## Minimum optical phonon frequency and maximum zone-centre phonon frequency without LO shift computed for crystals that contain oxygen

This table lists the minimum optical phonon frequency and maximum zone-centre phonon frequency without LO shift of 12 crystals that contain oxygen, calculated with PBE in VASP 6.6.1.

| crystal | min. optical phonon at Γ (cm⁻¹) | max. phonon at Γ, no LO shift (cm⁻¹) |
|---|---|---|
| Y2Si2O7 (C2/m) | 111 | 1049 |
| SrCaHf2O6 (Cmmm) | -92 | 767 |
| PtIrO4 (P-42_1m) | -124 | 728 |
| EuCO3 (R3m) | 63 | 1387 |
| Sr2TiPbO6 (I4/m) | -82 | 698 |
| HfTiO4 (Pmma) | 13 | 980 |
| LaPO4 (I4_1/amd) | 114 | 972 |
| Li8Te3O (Pm-3m) | -140 | 477 |
| Y2Zr2O7 (Fd-3m) | 24 | 751 |
| SrTi2PbO6 (I-42m) | -161 | 774 |
| CaHfSO2 (P4/mmm) | -195 | 529 |
| SiO2 (R32) | 54 | 1122 |

LaPO4 shows the highest minimum optical phonon frequency in the set, 114 cm⁻¹, while CaHfSO2 shows the lowest, -195 cm⁻¹. Crystals with a higher minimum optical phonon frequency tend to have a higher maximum zone-centre phonon frequency without LO shift as well, although the relation is not strict. One case that departs from this is Sr2TiPbO6, whose minimum optical phonon frequency of -82 cm⁻¹ exceeds the -161 cm⁻¹ of SrTi2PbO6, while its maximum zone-centre phonon frequency without LO shift of 698 cm⁻¹ is lower than the 774 cm⁻¹ of SrTi2PbO6. A second departure from the tendency appears in the comparison of LaPO4 with SiO2. Here LaPO4 has the higher minimum optical phonon frequency (114 cm⁻¹ versus 54 cm⁻¹), whereas its maximum zone-centre phonon frequency without LO shift, 972 cm⁻¹, is lower than the 1122 cm⁻¹ computed for SiO2. The 3 crystals that contain strontium have a mean minimum optical phonon frequency of -112 cm⁻¹, compared with -9 cm⁻¹ for the others. A negative value in the phonon frequency column represents an imaginary frequency. Its presence shows that the structure is not stable in this form.